Calculated values, LDA in VASP: formation energy, lattice parameter a and density for 7 crystals of space group P6_3/mmc that contain manganese, one row per crystal.

| crystal | formation energy (eV/atom) | a (Å) | density (g/cm³) |
|---|---|---|---|
| CaMnO3 | -2.556 | 5.212 | 4.5 |
| ScMn2 | -0.199 | 4.774 | 6.6 |
| TiMn2 | -0.335 | 4.629 | 7.4 |
| ZrMn2 | -0.228 | 4.809 | 8.3 |
| Mn3Ga | -0.006 | 4.987 | 8.9 |
| NbMn2 | -0.187 | 4.721 | 9.0 |
| HfMn2 | -0.311 | 4.780 | 12.2 |

In these crystals the density and the lattice parameter a look unrelated. Of all rows, CaMnO3 shows the largest lattice parameter a, at 5.212 Å. The smallest lattice parameter a belongs to TiMn2, at 4.629 Å.